The table lists the ionisation energy, electron affinity and band gap of 12 films that contain tin, as calculated at the LDA level with CP2K. Prior to these calculations, the structures were relaxed with PBEsol.

| crystal | crystal structure | film | ionisation energy (eV) | electron affinity (eV) | band gap (eV) |
|---|---|---|---|---|---|
| Mg2SiSnN4(100) | I-4 | 11.8 Å | 5.64 | 5.435 | 0.201 |
| NaSnN(11-20) | P6_3mc | 5.0 Å | 3.88 | 3.517 | 0.362 |
| SnTe(001) | rock salt | 12.6 Å | 4.31 | 3.923 | 0.391 |
| Sn2TeSe(11-20) | R-3m | 8.7 Å | 4.79 | 4.256 | 0.534 |
| Cd2SnO4(010) | Pbam | 5.0 Å | 6.04 | 5.197 | 0.846 |
| SiGeSn2(11-20) | R3m | 8.6 Å, H-capped | 4.49 | 3.515 | 0.972 |
| SiGe2Sn(11-20) | P3m1 | 8.2 Å, H-capped | 4.54 | 3.190 | 1.346 |
| SnO2(100) | rutile | 9.5 Å | 8.43 | 7.027 | 1.407 |
| Si2Ge3Sn(100) | I-4m2 | 4.1 Å, H-capped | 4.58 | 3.115 | 1.466 |
| Si3Ge2Sn(11-20) | P3m1 | 4.0 Å, H-capped | 4.93 | 2.823 | 2.108 |
| SnC(10-10) | wurtzite | 12.3 Å, H-capped | 4.44 | 2.264 | 2.174 |
| Si2GeSn(11-20) | P3m1 | 4.1 Å, H-capped | 5.45 | 2.925 | 2.529 |

A tendency is observed for the electron affinity to be smaller where the band gap is larger. A departure from this tendency is seen for SnO2(100) and NaSnN(11-20). Although the band gap of SnO2(100) (1.407 eV) is larger than that of NaSnN(11-20) (0.362 eV), its electron affinity is larger, at 7.027 eV against 3.517 eV.